Point defects in crystals that contain nickel: distance to the site's neighbours and change in volume per atom

We ran PBE calculations in VASP 6.6.1 on 17 point defects in crystals that contain nickel, and what you see in the table are the resulting distance to the site's neighbours and change in volume per atom.

\begin{tabular}{lrrrr}
\hline
crystal & crystal structure & defect & mean distance to neighbours (Å) & change in volume (\%) \\
\hline
Zn2Ni3O8 & P6\_3mc & P-doped, cell of 26 atoms & 1.6397 & 9.8 \\
NiO & rock salt & 6.25\% Cu & 2.1773 & 0.0 \\
Ni7Si4 & P-6m2 & 25\% Al & 2.2482 & 2.1 \\
Co3NiSi8 & Pm-3m & Cu-doped, cell of 48 atoms & 2.3956 & 0.5 \\
NiGe & Pnma & As-doped, cell of 32 atoms & 2.4263 & 0.2 \\
NiRuSi4 & Cmmm & Ir-doped, +3\% biaxial strain in the (110) plane, cell of 24 atoms & 2.4933 & 0.3 \\
CoNi3Si4 & R3 & Pt-doped, cell of 32 atoms & 2.5243 & 2.4 \\
CoNi3Si8 & Cmmm & Au-doped, cell of 24 atoms & 2.5258 & 4.6 \\
Fe2Co3Ni3 & P-4m2 & 8.33\% Pd & 2.5619 & 1.4 \\
Zn2Al3Ni5 & P4/mmm & 20\% Fe & 2.5891 & 1.2 \\
Ni7Pt & Fm-3m & Pd-doped, cell of 32 atoms & 2.5986 & 1.1 \\
TiNiPt2Si4 & Pm & 12.5\% Al & 2.6015 & 0.8 \\
Al3NiCu & P3m1 & Si-doped, cell of 30 atoms & 2.6549 & -0.7 \\
Co2Ni2SiGe & Pm & 12.5\% Au & 2.6851 & 3.3 \\
Al4NiPt & I422 & 12.5\% Ag & 2.7348 & 1.4 \\
NbAl2Ni & I-4m2 & Zn-doped, cell of 36 atoms & 2.7448 & -0.2 \\
NiPd5Te6 & P-3m1 & 16.7\% Bi & 2.8493 & 1.0 \\
\hline
\end{tabular}

For change in volume per atom, the two ends are P-doped Zn2Ni3O8 at 9.8 % and Si-doped Al3NiCu at -0.7 %. Distance to the site's neighbours and change in volume per atom don't seem to be connected in any clear way for these crystals. Compare Ir-doped NiRuSi4 and Au-doped CoNi3Si8. Their distance to the site's neighbours is nearly the same, 2.4933 Å and 2.5258 Å, but their change in volume per atom differs clearly, 0.3 % against 4.6 %.